# Results for films that contain phosphorus: electron affinity and mean nearest-neighbour distance

The table lists electron affinity and mean nearest-neighbour distance for 18 films that contain phosphorus, calculated with PBEsol in Quantum ESPRESSO 7.5.

```
crystal	crystal structure	film	electron affinity (eV)	mean nearest-neighbour distance (Å)
In2SbP(11-20)	R3m	6.6 Å	4.6	2.6070
In3SbP2(11-20)	P3m1	8.6 Å	3.9	2.5737
In3As2P(11-20)	P3m1	4.3 Å	3.6	2.5411
InP(110)	zinc blende	12.5 Å	4.1	2.5244
AlIn2SbP2(010)	Imm2	8.5 Å	4.1	2.5141
GaIn3P4(11-20)	R3m	10.2 Å	4.2	2.4564
GaIn4P5(100)	Imm2	8.2 Å	4.0	2.4512
Al6SbAs3P2(10-10)	P31m	18.1 Å	3.9	2.4069
AlGa3As3P(010)	Cm	6.0 Å	5.0	2.3982
Ga3InAs2P2(010)	Cm	10.0 Å	4.3	2.3878
AlGaInP3(010)	Cm	5.9 Å	5.0	2.3708
AlGa2AsP2(010)	Cm	5.9 Å	5.1	2.3570
AlP(110)	zinc blende	15.5 Å	4.6	2.3483
Al2AsP(11-20)	R3m	3.9 Å	3.8	2.3276
ZnSiAsP(010)	Cc	7.7 Å	4.6	2.2951
In2PN(11-20)	R3m	3.8 Å	4.0	2.1755
ZnPbPN(11-20)	P3m1	3.8 Å	4.9	2.0625
Al2PN(11-20)	P3m1	6.9 Å	3.8	1.9637
```

Knowing the electron affinity of a crystal in this table tells little about its mean nearest-neighbour distance. The 6 crystals that contain gallium have a mean electron affinity of 4.6 eV. The others average 4.2 eV. For the electron affinity, the two ends of the table are In3As2P(11-20) at 3.6 eV and AlGa2AsP2(010) at 5.1 eV.